### Calculated elastic constant C13, bulk modulus and volume per atom of crystals of space group P4/mmm

For 10 crystals of space group P4/mmm, we collect here the elastic constant C13, bulk modulus and volume per atom as calculated with PET-OMat-S using UPET 0.3.1.

```
crystal	C13 (GPa)	bulk modulus (GPa)	volume per atom (Å³)
ZnSnSeS	24.7	54.30	22.19
CaPbBi2	34.0	38.28	31.24
Sr2ZrVO6	77.4	155.11	13.24
HfAlC2	113.5	199.30	11.46
Al3Cu2Rh	117.7	137.61	13.38
MnFe6Co	123.9	163.74	11.32
Ti2NiRu	142.8	174.90	14.11
ZnAl3Pd12	146.4	155.33	14.89
Ru3WSi2	186.0	264.61	13.36
NiIr	213.8	265.66	12.72
```

Of all entries, CaPbBi2 shows the largest volume per atom, 31.24 Å³, and MnFe6Co the smallest, 11.32 Å³. There is a general trend for the bulk modulus to be lower where the volume per atom is larger. Still, there are departures from the trend, such as Ti2NiRu and Sr2ZrVO6. Here Ti2NiRu has the larger volume per atom, at 14.11 Å³ against 13.24 Å³, while its bulk modulus is higher, at 174.90 GPa against 155.11 GPa. Although Sr2ZrVO6 and Ru3WSi2 are almost identical in volume per atom (13.24 Å³ versus 13.36 Å³), they differ noticeably in bulk modulus (155.11 GPa versus 264.61 GPa).